For 13 point defects in crystals that contain oxygen, the change in volume per atom, maximum atomic spin moment and distance to the site's neighbours were calculated in VASP at the PBEsol level and are listed below.

| crystal | crystal structure | defect | change in volume (%) | max. spin moment of an atom (μB) | mean distance to neighbours (Å) |
|---|---|---|---|---|---|
| SiO2 | P3_221 | 11.1% Sb | 6.7 | 0.215 | 1.971 |
| LiNbO3 | R3c | 12.5% K | 4.0 | 0.631 | 2.506 |
| HfTiV2O8 | Pm | 6.25% Cl | 1.9 | 1.540 | 2.341 |
| CrFeO3 | R-3 | Pt-doped, cell of 40 atoms | 1.6 | 3.695 | 2.021 |
| Ga2O3 | C2/m | 8.33% N | 1.1 | 0.559 | 1.930 |
| MnO | R-3m | Ag-doped, −3.6% biaxial strain in the (0001) plane, cell of 28 atoms | 1.1 | 4.282 | 2.418 |
| Sr2MnO4 | I4/mmm | Cr-doped, cell of 28 atoms | 0.4 | 2.538 | 1.905 |
| Li2AlGaO4 | C2/m | Zn-doped, cell of 32 atoms | 0.3 | 0.133 | 2.037 |
| CoNi3O4 | P2/m | Cu-doped, cell of 32 atoms | 0.2 | 2.291 | 2.119 |
| MgZn2CdO4 | P3m1 | Cu-doped, cell of 32 atoms | −0.2 | 0.554 | 1.992 |
| NbCrO4 | I-4m2 | 12.5% N | −0.6 | 2.414 | 1.922 |
| YAlO3 | R32 | Hf-doped, cell of 40 atoms | −1.0 | 0.394 | 2.130 |
| HfSiO4 | I4_1/amd | 25% V | −2.4 | 0.997 | 2.112 |

Distance to the site's neighbours and change in volume per atom do not appear to be related in any clear way here.